## Calculated volume per atom, net spin moment per atom and formation energy of crystals of four elements

Listed below are 9 crystals of four elements together with their volume per atom, net spin moment per atom and formation energy. These values were obtained from calculations with PBE+U performed in VASP 6.6.1. The mean atomic mass required no calculation of the crystal and was obtained from the formula alone.

```
crystal      structure  volume per atom (Å³)  net moment per atom (μB)  mean atomic mass (u)  formation energy (eV/atom)
K3MnSn2O7         C2/c                 19.65                     0.000                 40.13                       -1.87
RbVAs2O8           R-3                 16.63                     0.000                 34.52                       -1.92
NaFeW2O8          P2/c                 12.35                     0.000                 47.88                       -2.13
RbSrFeO3          Cmce                 17.58                     0.000                 46.16                       -2.20
V2CrFeO8          C2/m                 12.57                     0.167                 28.14                       -2.20
Ca3CoIrO6         C2/c                 12.39                     0.182                 42.49                       -2.38
Ca3CoNiO6         R-3c                 11.52                     0.273                 30.35                       -2.39
Cs2Li3FeO4        Ibam                 15.59                     0.500                 40.65                       -1.86
Mg2Mn9GaO16        R3m                 11.44                     1.357                 31.03                       -2.15
```

Crystals with a larger net spin moment per atom generally had a smaller volume per atom. This did not hold for Cs2Li3FeO4 and NaFeW2O8. The net spin moment per atom of Cs2Li3FeO4, 0.500 μB, exceeded that of NaFeW2O8, 0.000 μB, but the volume per atom of Cs2Li3FeO4 was larger, at 15.59 Å³ against 12.35 Å³.